We ran rev-vdW-DF2 calculations in Quantum ESPRESSO for 9 sheets that contain chlorine, and the table gives their band gap, mean nearest-neighbour distance, layer spacing and electron affinity.

```
crystal                    form  band gap (eV)  mean nearest-neighbour distance (Å)  layer spacing (Å)  electron affinity (eV)
Ge2NCl                 2 layers           0.96                               2.1512             10.133                     4.8
ZrNCl                  2 layers           1.82                               2.3404              9.241                     5.0
WCl2O2                 2 layers           2.03                               1.9871              8.048                     6.1
ZnGeCl6                2 layers           2.31                               2.3453              5.816                     5.5
AgPb4ClO4              2 layers           2.60                               2.3026              6.298                     3.2
PbCl2      parallel, Cl over Pb           2.98                               2.9268              5.591                     4.5
CdCl2      parallel, Cl over Cl           3.61                               2.6588              6.533                     4.5
CaCl2                  5 layers           5.21                               2.7445              5.708                     2.8
MgCl2                  2 layers           5.73                               2.5137              5.862                     2.6
```

In most pairs, the crystal with the larger band gap has the smaller electron affinity. Compare WCl2O2 with Ge2NCl. With 2.03 eV, WCl2O2 has a larger band gap than Ge2NCl (0.96 eV), and still its electron affinity of 6.1 eV is larger than that of Ge2NCl, which is 4.8 eV. The electron affinity ranges from 2.6 eV for MgCl2 up to 6.1 eV for WCl2O2.